For 10 films with (11-20) faces, the surface energy and mean nearest-neighbour distance given below were calculated at the PET-OMAD-S level using UPET 0.3.1.

| crystal | crystal structure | film | surface energy (J/m²) | mean nearest-neighbour distance (Å) |
|---|---|---|---|---|
| TaWN2(11-20) | P-6m2 | 4.3 Å | 2.603 | 2.0752 |
| ZrWN2(11-20) | P-6m2 | 5.5 Å | 1.059 | 2.1110 |
| Be(11-20) | hcp | 6.8 Å | 2.332 | 2.1784 |
| AlInP2(11-20) | R3m | 6.0 Å | 0.851 | 2.3869 |
| NbP(11-20) | WC type | 6.6 Å | 2.404 | 2.4718 |
| CuPt(11-20) | R-3m | 8.2 Å | 2.166 | 2.5599 |
| PdSb(11-20) | NiAs type | 8.1 Å | 0.860 | 2.6510 |
| GaInSb2(11-20) | P3m1 | 4.5 Å | 0.382 | 2.6511 |
| Mg2Cd3Te5(11-20) | R3m | 6.9 Å | 0.311 | 2.7551 |
| BiSb(11-20) | R3m | 13.3 Å | 0.413 | 2.9738 |

In general, the surface energy is lower where the mean nearest-neighbour distance is larger, although the trend is not strict. The tendency does not hold for NbP(11-20) and ZrWN2(11-20). Although NbP(11-20) has a larger mean nearest-neighbour distance (2.4718 Å, against 2.1110 Å for ZrWN2(11-20)), its surface energy of 2.404 J/m² is higher than the 1.059 J/m² of ZrWN2(11-20).

The comparison of CuPt(11-20) with AlInP2(11-20) yields a further exception. Of the two, CuPt(11-20) has the larger mean nearest-neighbour distance, 2.5599 Å as opposed to 2.3869 Å. Its surface energy, however, is higher: 2.166 J/m² for CuPt(11-20) against 0.851 J/m² for AlInP2(11-20). Averaged over the 3 crystals that contain antimony, the surface energy is 0.552 J/m². For the remaining crystals the mean is 1.675 J/m². TaWN2(11-20) (mean nearest-neighbour distance 2.0752 Å, surface energy 2.603 J/m²) and ZrWN2(11-20) (mean nearest-neighbour distance 2.1110 Å, surface energy 1.059 J/m²) are nearly matched in the first property and distinct in the second. The surface energy ranges from 0.311 J/m² for Mg2Cd3Te5(11-20) to 2.603 J/m² for TaWN2(11-20).